For 11 films that contain boron, the density of states near the Fermi level, net spin moment per atom and work function were computed with PBE using CP2K, and the results are collected in the following table. These calculations start from structures relaxed with a different method, PBEsol.

| crystal | crystal structure | film | DOS within 0.2 eV of the Fermi level (states/eV per atom) | net moment per atom (μB) | work function (eV) |
|---|---|---|---|---|---|
| FeB4(010) | Pnnm | 7.9 Å | 0.32 | 0.08 | 5.842 |
| Fe3B10P2(010) | – | 8 Å, P at the surface | 0.32 | 0.14 | 5.216 |
| FeB(001) | Cmcm | 8.9 Å | 0.75 | 0.74 | 4.921 |
| Mn5Fe3Ru2B10(100) | – | 7 Å, Ru at the surface | 0.42 | 0.78 | 4.827 |
| Mn5Fe3Os2B10(100) | – | 7 Å, Os at the surface | 0.43 | 0.78 | 4.738 |
| MnAl2B6(10-11) | – | 12 Å, Mn at the surface | 0.24 | 0.34 | 4.564 |
| Ga2Fe3B10(010) | – | 8 Å, Ga at the surface | 0.21 | 0.10 | 4.529 |
| V2Mn5Fe3B10(100) | – | 7 Å, V at the surface | 0.60 | 0.84 | 4.325 |
| Ga2Fe5B3(001) | – | 7 Å, Ga at the surface | 0.61 | 0.72 | 4.222 |
| Fe2B(101) | I4/mcm | 6.4 Å | 0.71 | 1.43 | 3.939 |
| MnFe2Ni3B3(010) | – | 8 Å, Mn at the surface | 0.56 | 0.95 | 3.219 |

The densities of states near the Fermi level roughly follow the net spin moments per atom, with the higher densities of states near the Fermi level found mostly among the crystals of larger net spin moment per atom. Compare MnFe2Ni3B3(010) and FeB(001): the net spin moment per atom is larger for MnFe2Ni3B3(010) (0.95 μB against 0.74 μB), whereas the density of states near the Fermi level of MnFe2Ni3B3(010) is lower (0.56 states/eV per atom against 0.75 states/eV per atom). This does not follow the tendency. The smallest net spin moment per atom was calculated for FeB4(010), 0.08 μB, whereas Fe2B(101) reaches the largest net spin moment per atom in the set, 1.43 μB.